**Volume per atom and formation energy of crystals that contain arsenic**

Using PBEsol in VASP, we computed the volume per atom and formation energy of 7 crystals that contain arsenic. The table summarizes what came out. The mean atomic mass is listed for reference only. It is taken from the formula and was not calculated.

```json
[
  {"crystal": "B8As3PN4", "structure": "R3m", "mean atomic mass (u)": 24.9, "volume per atom (Å³)": 9.4, "formation energy (eV/atom)": -0.034},
  {"crystal": "MgTiAs2S6", "structure": "R3", "mean atomic mass (u)": 41.4, "volume per atom (Å³)": 20.6, "formation energy (eV/atom)": -0.702},
  {"crystal": "Sc3GaIn2As2N8", "structure": "Pm", "mean atomic mass (u)": 43.5, "volume per atom (Å³)": 14.0, "formation energy (eV/atom)": -0.502},
  {"crystal": "Al2Ga2SbAsP2", "structure": "Pm", "mean atomic mass (u)": 56.5, "volume per atom (Å³)": 22.9, "formation energy (eV/atom)": -0.305},
  {"crystal": "Al3Sb3As4N2", "structure": "P3m1", "mean atomic mass (u)": 64.5, "volume per atom (Å³)": 22.3, "formation energy (eV/atom)": 0.058},
  {"crystal": "Ga4InAs4P", "structure": "I-4", "mean atomic mass (u)": 72.4, "volume per atom (Å³)": 23.1, "formation energy (eV/atom)": -0.297},
  {"crystal": "AlGa5Sb5As", "structure": "Pmm2", "mean atomic mass (u)": 88.3, "volume per atom (Å³)": 27.6, "formation energy (eV/atom)": -0.146}
]
```

Of the crystals listed, AlGa5Sb5As has the largest volume per atom (27.6 Å³) and B8As3PN4 has the smallest volume per atom (9.4 Å³). Sorting by mean atomic mass and by volume per atom gives broadly similar orders, since crystals with a higher mean atomic mass tend to have a larger volume per atom. When Sc3GaIn2As2N8 and MgTiAs2S6 are compared, the tendency is reversed: Sc3GaIn2As2N8 has the higher mean atomic mass, 43.5 u against 41.4 u, yet its volume per atom is smaller, 14.0 Å³ against 20.6 Å³. Group the rows into the 3 crystals that contain nitrogen and the rest. The first group has a mean volume per atom of 15.2 Å³, the second a mean of 23.6 Å³.